**Calculated change in volume per atom and distance to the site's neighbours for a set of point defects in crystals that contain tin**

We report the change in volume per atom and distance to the site's neighbours of 7 point defects in crystals that contain tin. All values were obtained from PBEsol calculations performed with VASP.

```
crystal    crystal structure                      defect  change in volume (%)  mean distance to neighbours (Å)
SnSiO4                C222_1                    12.5% Cl                 19.64                           2.0882
SiGe2Sn                 Pmm2                    16.7% As                  1.36                           2.4964
SiSn                    Pmma                    6.25% Sb                  2.05                           2.7627
Si2GeSn                 P3m1  Bi-doped, cell of 36 atoms                  1.75                           2.7710
Pd3Sn             Cu3Au type  Bi-doped, cell of 32 atoms                  0.72                           2.8510
SiGeSn2                 P3m1                    6.25% Bi                  0.85                           2.8784
Ca2Sn3Pb3              P-4m2                     12.5% Y                 -0.55                           3.3498
```

Of all entries, Ca2Sn3Pb3 with 12.5% Y shows the largest distance to the site's neighbours, 3.3498 Å, whereas the distance to the site's neighbours of SnSiO4 with 12.5% Cl, 2.0882 Å, is the smallest. The data indicate an inverse tendency: where the distance to the site's neighbours is larger, the change in volume per atom is mostly smaller. A counterexample is given by SiSn with 6.25% Sb and SiGe2Sn with 16.7% As. With a distance to the site's neighbours of 2.7627 Å, SiSn with 6.25% Sb exceeds SiGe2Sn with 16.7% As (2.4964 Å) in this respect, but its change in volume per atom, 2.05 %, is larger than the 1.36 % found for SiGe2Sn with 16.7% As.